# Point defects in crystals that contain silicon: distance to the site's neighbours and maximum gap near the Fermi level

This data set lists the distance to the site's neighbours and maximum gap near the Fermi level of 14 point defects in crystals that contain silicon. All values were calculated with PBEsol in VASP.

```
crystal     crystal structure                      defect  mean distance to neighbours (Å)  max. gap near the Fermi level (eV)
SiO2                 P4_32_12                       25% B                            1.457                               5.513
Si3Ge2SnN8                 Pm  Al-doped, cell of 28 atoms                            1.866                               2.562
SiGe2SnO8                  C2  Ga-doped, cell of 24 atoms                            1.838                               2.337
SiGeO4                P-42_1m                     6.25% N                            1.866                               2.288
Hf3Si3N8                   R3  Ga-doped, cell of 28 atoms                            2.001                               2.219
SnSiO4                P-42_1m  Ge-doped, cell of 24 atoms                            1.921                               2.164
Si5SnC6                    R3   P-doped, cell of 48 atoms                            2.207                               2.089
TiSiC2                    R3m                     6.25% N                            1.947                               1.134
CdSiP2                  I-42d  Mo-doped, cell of 40 atoms                            2.336                               0.533
CdCu2SiSe4                I-4  Bi-doped, cell of 32 atoms                            2.819                               0.494
SiC                        Cm  Sb-doped, cell of 24 atoms                            2.091                               0.368
Si                    diamond  Fe-doped, cell of 32 atoms                            2.230                               0.366
SiGe                    I-4m2   B-doped, cell of 30 atoms                            2.090                               0.279
SiGe3                     R3m  Sb-doped, cell of 28 atoms                            2.616                               0.232
```

Of the crystals listed, SiO2 with 25% B has the smallest distance to the site's neighbours (1.457 Å) and Bi-doped CdCu2SiSe4 the largest (2.819 Å). There is a broad tendency for a larger maximum gap near the Fermi level to go with a smaller distance to the site's neighbours. The trend does not hold for Mo-doped CdSiP2 and B-doped SiGe. Although Mo-doped CdSiP2 has the larger maximum gap near the Fermi level of the two (0.533 eV versus 0.279 eV), its distance to the site's neighbours of 2.336 Å is larger than that of B-doped SiGe (2.090 Å). Bi-doped CdCu2SiSe4 and Fe-doped Si also run against the trend. At 0.494 eV, the maximum gap near the Fermi level of Bi-doped CdCu2SiSe4 is larger than that of Fe-doped Si, which is 0.366 eV. Even so, Bi-doped CdCu2SiSe4 has the larger distance to the site's neighbours: 2.819 Å, compared with 2.230 Å for Fe-doped Si. Taking only the 4 crystals that contain oxygen, the mean distance to the site's neighbours comes to 1.771 Å. The other crystals give a mean of 2.220 Å.